### Films with (110) faces, electron affinity and band gap

This page lists the electron affinity and band gap of 6 films with (110) faces. I calculated all values with PBEsol+D3 in GPAW 26.7.0. I used structures that had already been relaxed with PBE.

| crystal | crystal structure | film | electron affinity (eV) | band gap (eV) |
|---|---|---|---|---|
| LiBO2(110) | I-42d | 8.9 Å | 0.6 | 5.8 |
| Li2O(110) | antifluorite | 13.1 Å | 1.4 | 3.5 |
| SiO2(110) | C222_1 | 4.4 Å | 2.3 | 5.8 |
| CuInS2(110) | I-42d | 3.9 Å | 4.1 | 1.4 |
| InCuSe2(110) | I-42d | 8.3 Å | 4.5 | 0.6 |
| GeSnO4(110) | I4_1md | 9.4 Å | 6.5 | 1.5 |

Crystals with a larger electron affinity mostly have a smaller band gap, though not in every case. SiO2(110) does not fit the trend. Compared with Li2O(110), its electron affinity is larger (2.3 eV against 1.4 eV), while its band gap is larger (5.8 eV against 3.5 eV). The largest electron affinity in the table belongs to GeSnO4(110) (6.5 eV), the smallest to LiBO2(110) (0.6 eV).